Below are the mean nearest-neighbour distance and surface energy of 9 films with (11-20) faces that contain oxygen. They come from PBEsol calculations in the unnamed plane-wave code.

```
crystal         crystal structure    film  mean nearest-neighbour distance (Å)  surface energy (J/m²)
AlBiO3(11-20)                 R3c   5.4 Å                               1.8658                   0.76
CoAgO2(11-20)                R-3m   7.1 Å                               1.9056                   1.55
Ga2CO(11-20)                  R3m   9.9 Å                               1.9090                   1.25
ZnCdO2(11-20)                P3m1   6.7 Å                               1.9601                   0.76
LaCoO3(11-20)                R-3c  10.8 Å                               1.9728                   1.26
MgO(11-20)               P6_3/mmc   5.2 Å                               1.9811                   1.25
Mg3ZnO4(11-20)               R-3m   4.5 Å                               2.0331                   2.23
CdSnO3(11-20)                 R3c   8.3 Å                               2.0551                   1.19
CaSnO3(11-20)                 R-3  11.0 Å                               2.0825                   1.20
```

No clear trend connects the mean nearest-neighbour distance with the surface energy in this set.